This table covers 10 crystals that contain tantalum. It shows the volume per atom and formation energy of each. The values were computed with r2SCAN+rVV10, using VASP.

```
crystal            volume per atom (Å³)  formation energy (eV/atom)
Ta2ZnS4 (P-3m1)                   17.32                      −1.056
Ta2WMoSe8 (Imm2)                  21.56                      −0.788
TaW3Se8 (P-6m2)                   21.14                      −0.675
TiTaTe4 (P-3m1)                   27.51                      −0.607
TaWSn2S8 (Pmm2)                   21.38                      −0.547
TaReSn2S8 (Pmm2)                  21.00                      −0.504
TaCoNiSi2 (I-4m2)                 12.48                      −0.471
TaAl3 (I4/mmm)                    15.56                      −0.368
Ta2VC3 (P-6)                      11.14                      −0.116
TaW3 (P2/m)                       16.12                      −0.073
```

Of all crystals here, TaW3 has the highest formation energy. Its value is −0.073 eV/atom. The lowest formation energy is that of Ta2ZnS4, at −1.056 eV/atom. Crystals with a larger volume per atom mostly have a lower formation energy. This is a tendency, not a strict rule.

An exception: TiTaTe4 has a volume per atom of 27.51 Å³, above the 17.32 Å³ of Ta2ZnS4. Its formation energy, −0.607 eV/atom, is higher than the −1.056 eV/atom of Ta2ZnS4. 3 crystals contain sulfur. Their mean formation energy is −0.702 eV/atom. The mean for the others is −0.443 eV/atom.

Calculations of this kind do not show whether all of these crystals can be made. Some exist only on paper.